**Defect formation energy and maximum gap near the Fermi level for oxygen vacancies in crystals that contain oxygen**

The table lists the defect formation energy and maximum gap near the Fermi level of 8 oxygen vacancies in crystals that contain oxygen, calculated with PBEsol in VASP.

```
crystal     crystal structure                                               defect  defect formation energy (eV)  max. gap near the Fermi level (eV)
NaLiTaNbO6                 C2            O vacancy (site 2 of 3), cell of 29 atoms                           5.8                                 2.7
ScAlO3                    R3c                          O vacancy, cell of 39 atoms                           6.7                                 2.5
Ga4GeO8                  C2/m  O vacancy (next to 1 Ga and 2 Ge), cell of 25 atoms                           4.3                                 2.4
ZrTi3O8                    Cm            O vacancy (site 2 of 8), cell of 35 atoms                           5.7                                 2.1
HfTiPb2O6                Pmm2  O vacancy (next to 1 Hf and 1 Ti), cell of 39 atoms                           5.1                                 1.3
ScGa2InO6                P3m1  O vacancy (next to 1 Ga and 3 In), cell of 29 atoms                           4.4                                 0.9
LuV4AgO12                 P-1            O vacancy (site 6 of 6), cell of 35 atoms                           4.2                                 0.8
CaCdBi4O12                 Pm            O vacancy (site 2 of 8), cell of 35 atoms                           1.0                                 0.4
```

Where the maximum gap near the Fermi level is larger, the defect formation energy is usually higher too. One case against the trend: for the O vacancy in Ga4GeO8 the maximum gap near the Fermi level is 2.4 eV and the defect formation energy is 4.3 eV, for the O vacancy in HfTiPb2O6 the maximum gap near the Fermi level is 1.3 eV and the defect formation energy is 5.1 eV. The larger maximum gap near the Fermi level here comes with the lower defect formation energy. The O vacancy in NaLiTaNbO6 has the largest maximum gap near the Fermi level in the table (2.7 eV), and the O vacancy in CaCdBi4O12 has the smallest maximum gap near the Fermi level (0.4 eV).

Defects are neutral. Energies refer to atoms exchanged with the pure elements.